This table holds density of states near the Fermi level and mean nearest-neighbour distance of 7 crystals that contain yttrium, all worked out by calculation in GPAW with MS2.

| crystal | DOS within 0.2 eV of the Fermi level (states/eV per atom) | mean nearest-neighbour distance (Å) |
|---|---|---|
| YB6 (Pm-3m) | 0.12 | 1.820 |
| YP (rock salt) | 0.08 | 2.834 |
| YAs (rock salt) | 0.09 | 2.901 |
| YP (CsCl type) | 0.37 | 3.002 |
| YBi (rock salt) | 0.15 | 3.135 |
| YSb (CsCl type) | 0.82 | 3.261 |
| YBi (CsCl type) | 1.06 | 3.334 |

The smallest mean nearest-neighbour distance is that of YB6, 1.820 Å. The largest is that of YBi (CsCl type), 3.334 Å. On the whole, the density of states near the Fermi level is higher where the mean nearest-neighbour distance is larger. YP (rock salt) and YB6 are an exception. The mean nearest-neighbour distance of YP (rock salt), 2.834 Å, exceeds that of YB6, 1.820 Å, yet the density of states near the Fermi level of YP (rock salt) is lower: 0.08 states/eV per atom against 0.12 states/eV per atom.